For 10 crystals that contain cadmium, mean nearest-neighbour distance, formation energy, band gap and density were calculated with PBE+D3 in SIESTA and are tabulated below. With PBE+D3, calculated band gaps usually come out smaller than measured.

<table>
<tr><th>crystal</th><th>mean nearest-neighbour distance (Å)</th><th>formation energy (eV/atom)</th><th>band gap (eV)</th><th>density (g/cm³)</th></tr>
<tr><td>Cd2SiO4 (Pbam)</td><td>1.96</td><td>−1.871</td><td>0.975</td><td>6.79</td></tr>
<tr><td>CdSnO3 (R32)</td><td>2.15</td><td>−1.449</td><td>0.195</td><td>6.88</td></tr>
<tr><td>Cd2SnO4 (Pbam)</td><td>2.17</td><td>−1.531</td><td>0.330</td><td>7.37</td></tr>
<tr><td>Cd2Bi2BrClO4 (Pm)</td><td>2.31</td><td>−1.225</td><td>2.782</td><td>6.67</td></tr>
<tr><td>Ca3CdF8 (Pm-3m)</td><td>2.38</td><td>−3.700</td><td>4.999</td><td>3.87</td></tr>
<tr><td>Be3Cd4Te6Se (Cm)</td><td>2.53</td><td>−0.282</td><td>1.359</td><td>5.59</td></tr>
<tr><td>MgZnCd2Se4 (P222_1)</td><td>2.55</td><td>−0.776</td><td>1.310</td><td>4.90</td></tr>
<tr><td>Zn3Cd5Te8 (Cm)</td><td>2.73</td><td>−0.323</td><td>0.861</td><td>5.64</td></tr>
<tr><td>Na6CdBr8 (Fm-3m)</td><td>2.90</td><td>−1.769</td><td>3.451</td><td>3.55</td></tr>
<tr><td>CdIBr (P3m1)</td><td>2.90</td><td>−1.000</td><td>2.214</td><td>5.35</td></tr>
</table>

Crystals with a higher density mostly have a smaller band gap. An exception is Cd2Bi2BrClO4: its density is higher than that of MgZnCd2Se4 (6.67 g/cm³ against 4.90 g/cm³), yet its band gap is larger (2.782 eV against 1.310 eV). Averaged over the 4 crystals that contain oxygen, the density is 6.93 g/cm³. The remaining crystals average 4.82 g/cm³. Cd2SnO4 has the highest density (7.37 g/cm³), Na6CdBr8 the lowest (3.55 g/cm³).